## Results on volume per atom and effective electron mass for crystals that contain antimony

Below are the volume per atom and effective electron mass of 8 crystals that contain antimony. All values come from WC calculations run in Quantum ESPRESSO.

```
crystal                volume per atom (Å³)  electron mass (mₑ)
InAlSb2 (P3m1)                        31.78                0.04
K3Sb (Fm-3m)                          36.57                0.12
CaMg2Sb2 (P-3m1)                      27.76                0.30
TaFeSb (half-Heusler)                 17.08                0.34
NaSbF6 (Fm-3m)                        18.94                0.96
LiSbF6 (Fm-3m)                        15.49                1.06
KSbF6 (Fm-3m)                         23.69                1.19
TiCoSb (half-Heusler)                 16.42                2.06
```

In general, the effective electron mass is smaller where the volume per atom is larger, with some exceptions. The trend does not hold for KSbF6 and TaFeSb. Although KSbF6 has the larger volume per atom (23.69 Å³ against 17.08 Å³), its effective electron mass is larger: 1.19 mₑ against 0.34 mₑ. For volume per atom, the range runs from 15.49 Å³ for LiSbF6 up to 36.57 Å³ for K3Sb.